### Summary of densities of states near the Fermi level for crystals of space group C2/m

For 12 crystals of space group C2/m, the densities of states near the Fermi level were calculated with rSCAN, using VASP 6.6.1, and are summarised in the table. The geometries were taken from an earlier relaxation with r2SCAN. The column of mean atomic mass is derived from the chemical formula alone.

| crystal | DOS within 0.2 eV of the Fermi level (states/eV per atom) | mean atomic mass (u) |
|---|---|---|
| TaNbN2 | 0.30 | 75 |
| TaNb4N5 | 0.34 | 62 |
| HfNb4N5 | 0.36 | 62 |
| TaNb4C5 | 0.33 | 61 |
| Hf2Ti3N5 | 0.38 | 57 |
| HfTi2MoC4 | 0.32 | 52 |
| TiNb4N5 | 0.42 | 49 |
| Cr2Mo2C3 | 0.66 | 47 |
| ZrTi2MoC4 | 0.33 | 41 |
| Al2Cu | 0.26 | 39 |
| Al2Ni | 0.38 | 38 |
| Al5Ni | 0.36 | 32 |

The density of states near the Fermi level and the mean atomic mass do not appear to be related in any clear way here. At the ends of the range of the density of states near the Fermi level stand Cr2Mo2C3 (0.66 states/eV per atom) and Al2Cu (0.26 states/eV per atom). Averaged over the 3 crystals that contain molybdenum, the density of states near the Fermi level is 0.44 states/eV per atom. For the remaining crystals the average is 0.35 states/eV per atom.